### Summary of elastic constant C33, lattice parameter a and Debye temperature for crystals of space group P-4m2

For 15 crystals of space group P-4m2 we calculated the elastic constant C33, lattice parameter a and Debye temperature with LDA, running GPAW 26.7.0, and the results are summarised below.

| crystal | C33 (GPa) | a (Å) | elastic Debye temperature (K) |
|---|---|---|---|
| HgCdTe2 | 59 | 4.53 | 152.88 |
| CdHgS2 | 80 | 4.10 | 190.25 |
| ZnCdTe2 | 70 | 4.36 | 196.67 |
| MgHgS2 | 69 | 4.07 | 212.97 |
| GaInSb2 | 75 | 4.40 | 220.87 |
| ZnCdSe2 | 86 | 4.07 | 228.94 |
| Ga3InSb4 | 79 | 4.35 | 236.91 |
| SiGe2Pb | 92 | 4.12 | 257.53 |
| ZnCdO2 | 170 | 3.30 | 281.15 |
| GaAlAs2 | 115 | 3.99 | 358.53 |
| SiGe3 | 133 | 3.94 | 402.90 |
| Ge3C | 196 | 3.57 | 446.07 |
| Al2AsP | 122 | 3.92 | 449.92 |
| MgZnO2 | 161 | 3.19 | 472.88 |
| GaAlP2 | 136 | 3.85 | 474.99 |

The Debye temperature ranges from 152.88 K for HgCdTe2 to 474.99 K for GaAlP2. In most cases a crystal with a higher elastic constant C33 also has a higher Debye temperature. Compare ZnCdO2 and Al2AsP: 170 GPa against 122 GPa for the elastic constant C33, but 281.15 K against 449.92 K for the Debye temperature, so the Debye temperature of ZnCdO2 is lower despite its higher elastic constant C33. Ge3C and GaAlP2 go against the tendency too. Although the elastic constant C33 of Ge3C (196 GPa) is higher than that of GaAlP2 (136 GPa), the Debye temperature of Ge3C (446.07 K) is lower than that of GaAlP2 (474.99 K). Averaged over the 3 crystals that contain aluminium, the Debye temperature is 427.81 K. For the others it is 275.00 K.